This table covers 18 crystals of space group R3 that contain oxygen. Their Debye temperature and elastic constant C33 were obtained from calculations with MACE-MPA-0 in MACE.

| crystal | elastic Debye temperature (K) | C33 (GPa) |
|---|---|---|
| LaScAlGaO6 | 577 | 271.0 |
| Sc2FeBiO6 | 447 | 210.7 |
| TiAl3O6 | 827 | 327.0 |
| ZnSnBi2O6 | 195 | 106.6 |
| Sc2TiBiO6 | 418 | 181.4 |
| ZnSiBi2O6 | 256 | 135.4 |
| Lu2ScAlO6 | 488 | 243.8 |
| Li2TaPO6 | 715 | 330.4 |
| La2LuAlO6 | 378 | 169.8 |
| Sc2Ga3In3O12 | 492 | 227.4 |
| Lu2MgHfO6 | 420 | 191.2 |
| Mg2HfSnO6 | 507 | 241.2 |
| BaAl2SnO6 | 494 | 274.6 |
| KLi2Ta2Nb2AgO12 | 337 | 174.3 |
| Y3Sc2In3O12 | 471 | 193.6 |
| La2MgHfO6 | 416 | 112.7 |
| La2ScInO6 | 404 | 89.2 |
| MgZnCd2Sn4O12 | 383 | 175.2 |

The Debye temperature is highest for TiAl3O6, with 827 K, and lowest for ZnSnBi2O6, with 195 K. In most pairs of crystals, the one whose Debye temperature is higher also has the higher elastic constant C33. La2MgHfO6 has a higher Debye temperature than KLi2Ta2Nb2AgO12 (416 K against 337 K), yet its elastic constant C33 is lower, at 112.7 GPa against 174.3 GPa. Another counterexample is La2ScInO6, whose Debye temperature is higher than that of ZnSiBi2O6 (404 K against 256 K), while its elastic constant C33, at 89.2 GPa, is lower than the 135.4 GPa of ZnSiBi2O6. Such calculations leave open whether each of these crystals can be synthesized. Some of them have been described only theoretically.